**Crystals that contain copper and their formation energy, volume per atom and density**

We tabulate the formation energy, volume per atom and density for 12 crystals that contain copper. Every entry was calculated. The method is optB88-vdW, and the program is VASP 6.6.1.

\begin{tabular}{lrrrr}
\hline
crystal & structure & formation energy (eV/atom) & volume per atom (Å³) & density (g/cm³) \\
\hline
FeCu3 & Cu3Au type & 0.2261 & 12.1 & 8.481 \\
TaCuW2 & P4mm & 0.1467 & 15.6 & 16.254 \\
CoCu2Pt & R3m & 0.0368 & 12.9 & 12.244 \\
InCu5 & P-62m & 0.0357 & 13.6 & 8.803 \\
Zr3Cu & Cu3Au type & 0.0132 & 19.9 & 7.038 \\
Al3Cu & Cu3Au type & -0.0411 & 15.2 & 3.944 \\
Cu5Pt3 & R-3m & -0.1314 & 13.6 & 13.758 \\
HfAlCu & half-Heusler & -0.2908 & 17.9 & 8.334 \\
SrZnCuGe2 & I-4m2 & -0.4181 & 19.7 & 6.112 \\
SrCuAuGe2 & I-4m2 & -0.4530 & 20.5 & 7.998 \\
AlCuSeS & I2\_12\_12\_1 & -0.8428 & 20.4 & 4.102 \\
AlCuS2 & R3m & -0.9041 & 18.9 & 3.390 \\
\hline
\end{tabular}

The volume per atom mostly falls as the formation energy grows. A few crystals may break this pattern. Compare Zr3Cu with HfAlCu. The formation energy is higher for Zr3Cu, at 0.0132 eV/atom against -0.2908 eV/atom. The volume per atom of Zr3Cu, 19.9 Å³, is nevertheless larger than that of HfAlCu, 17.9 Å³. FeCu3 has the highest formation energy in the table, at 0.2261 eV/atom. AlCuS2 has the lowest, at -0.9041 eV/atom. Among the crystals here, 4 contain aluminium. For these, the formation energy averages -0.5197 eV/atom. For all others it averages -0.0680 eV/atom. Not all of these crystals are known to be makeable. Calculations like these cannot decide that. Some exist only on paper.